# Band gap and lattice parameter a of crystals with the zinc-blende structure that contain selenium

Each row is one of 6 crystals with the zinc-blende structure that contain selenium. The band gap and lattice parameter a come from calculations with r2SCAN+rVV10. The program was VASP 6.6.1.

```
crystal  band gap (eV)  a (Å)
BeSe             3.056   5.16
ZnSe             1.871   5.65
CdSe             0.998   6.11
HgSe             0.000   6.16
SnSe             0.000   6.68
PbSe             0.677   6.81
```

The largest lattice parameter a belongs to PbSe, with 6.81 Å. The smallest lattice parameter a belongs to BeSe, with 5.16 Å. Crystals with a larger lattice parameter a tend to have a smaller band gap. The rule is not strict. Compare PbSe and HgSe. PbSe has the larger lattice parameter a, 6.81 Å against 6.16 Å. But its band gap, 0.677 eV, is larger than the 0.000 eV of HgSe. Look at this series, where one element moves down a group: ZnSe 5.65 Å, CdSe 6.11 Å, HgSe 6.16 Å. The lattice parameter a rises at every step.